## Films that contain iridium: work function and density of states near the Fermi level

Here we list work function and density of states near the Fermi level for 8 films that contain iridium. The calculations used r2SCAN and were run in VASP 6.6.1. The crystal structures were relaxed with PBE before these calculations.

| crystal | crystal structure | film | work function (eV) | DOS within 0.2 eV of the Fermi level (states/eV per atom) |
|---|---|---|---|---|
| PdIr4(100) | C2/m | 11.9 Å | 5.38 | 1.121 |
| ZrIr3(111) | Cu3Au type | 11.5 Å | 4.73 | 0.925 |
| IrMo(001) | Pmma | 9.7 Å | 5.07 | 0.902 |
| IrW(001) | Pmma | 14.6 Å | 5.14 | 0.781 |
| CoIrSiGe(100) | P2_1 | 13.9 Å | 4.61 | 0.636 |
| LaIr2Si2(100) | I4/mmm | 6.2 Å | 4.18 | 0.570 |
| Rh3IrSi4(010) | – | 9 Å, Ir at the surface | 4.77 | 0.267 |
| Ir2B3(100) | C2/m | 20.9 Å | 5.39 | 0.259 |

The highest density of states near the Fermi level belongs to PdIr4(100) (1.121 states/eV per atom). The lowest density of states near the Fermi level belongs to Ir2B3(100) (0.259 states/eV per atom). Knowing the density of states near the Fermi level of a crystal here does not help predict its work function. 3 crystals in the table contain silicon. Their mean density of states near the Fermi level is 0.491 states/eV per atom, against 0.798 states/eV per atom for the rest.